Below are r2SCAN values of mean nearest-neighbour distance and formation energy for 11 crystals of space group Cmmm that contain boron, obtained with VASP.

```
crystal    mean nearest-neighbour distance (Å)  formation energy (eV/atom)
Nb5B6                                    2.098                       -0.85
ThTiB4                                   2.074                       -0.73
LaWB4                                    2.065                       -0.49
ThWB4                                    2.061                       -0.56
ThReB4                                   2.030                       -0.58
ThVB4                                    2.029                       -0.70
AlInFe4B4                                2.021                       -0.14
ThFeB4                                   2.010                       -0.49
AlInCo4B4                                2.001                       -0.13
ZrTiNb2B8                                1.994                       -0.92
ZrTi2NbB8                                1.978                       -1.00
```

Among these crystals, AlInCo4B4 shows the highest formation energy and ZrTi2NbB8 the lowest, with -0.13 eV/atom and -1.00 eV/atom. Sorting by mean nearest-neighbour distance reveals no consistent pattern in the formation energy. The 3 crystals that contain niobium have a mean formation energy of -0.92 eV/atom, against -0.48 eV/atom for the rest.